For 10 crystals with the cubic Laves structure, the volume per atom, bulk modulus and density were calculated with PBEsol in VASP. The values are given below.

| crystal | volume per atom (Å³) | bulk modulus (GPa) | density (g/cm³) |
|---|---|---|---|
| ZrCr2 | 14.6 | 194.27 | 7.4 |
| CsSb2 | 33.6 | 34.37 | 6.2 |
| KAs2 | 23.3 | 48.16 | 4.5 |
| ThCo2 | 15.0 | 162.56 | 12.9 |
| KSb2 | 31.4 | 36.80 | 5.0 |
| Au2Sb | 20.2 | 127.14 | 14.1 |
| NaAs2 | 21.2 | 55.62 | 4.5 |
| CaPd2 | 18.3 | 109.30 | 7.6 |
| RbSb2 | 32.4 | 35.64 | 5.6 |
| NaSb2 | 29.4 | 41.73 | 5.0 |

Of all entries, the volume per atom is largest for CsSb2, at 33.6 Å³, and smallest for ZrCr2, at 14.6 Å³. As a rule, the bulk modulus falls as the volume per atom rises in this table. Against the tendency, the bulk modulus of Au2Sb is higher than that of CaPd2 (127.14 GPa against 109.30 GPa), although Au2Sb has the larger volume per atom (20.2 Å³ against 18.3 Å³). Split by whether they contain antimony, the crystals give mean volumes per atom of 29.4 Å³ (5 crystals) and 18.5 Å³ (the rest).